This entry covers 14 crystals of four elements. Their band gap and Poisson's ratio were calculated with PBEsol, using the unnamed code.

| crystal | structure | band gap (eV) | Poisson's ratio |
|---|---|---|---|
| MgIn4CdO8 | F-43m | 1.41 | 0.3379 |
| Cs4Ag3AuO4 | Fmm2 | 1.37 | 0.3351 |
| AlGa2AsP2 | C222_1 | 1.36 | 0.2532 |
| Cs4AgAu3O4 | Fmm2 | 1.25 | 0.3334 |
| RbLaSeO | Pmm2 | 1.09 | 0.3265 |
| Mg2Ge2As3P | C2 | 0.93 | 0.3087 |
| Zn2AlAuTe4 | I-42m | 0.74 | 0.3176 |
| ZrHfRuN3 | P3m1 | 0.00 | 0.2643 |
| NbVBC | P3m1 | 0.00 | 0.2610 |
| TaAlRhRu | P4mm | 0.00 | 0.3217 |
| HfTi3CN3 | Pm-3m | 0.00 | 0.2119 |
| TaWMo2P4 | Pmm2 | 0.00 | 0.2520 |
| VCo2WSi2 | Pmc2_1 | 0.00 | 0.2817 |
| TiAlNiRu | P4mm | 0.00 | 0.2903 |

The Poisson's ratio ranges from 0.2119 for HfTi3CN3 to 0.3379 for MgIn4CdO8. Where the band gap is larger, the Poisson's ratio is mostly higher too. Compare AlGa2AsP2 with TaAlRhRu. The band gap of AlGa2AsP2 is larger, at 1.36 eV versus 0.00 eV. Its Poisson's ratio, at 0.2532 versus 0.3217, is lower all the same. The 4 crystals that contain oxygen have a mean Poisson's ratio of 0.3332. The others have a mean of 0.2762. Cs4Ag3AuO4 and AlGa2AsP2 are close in band gap: 1.37 eV and 1.36 eV. In Poisson's ratio they are far apart: 0.3351 and 0.2532.

With PBEsol, calculated band gaps usually fall short of measured ones. These results do not settle whether each crystal can be made. Some are purely theoretical.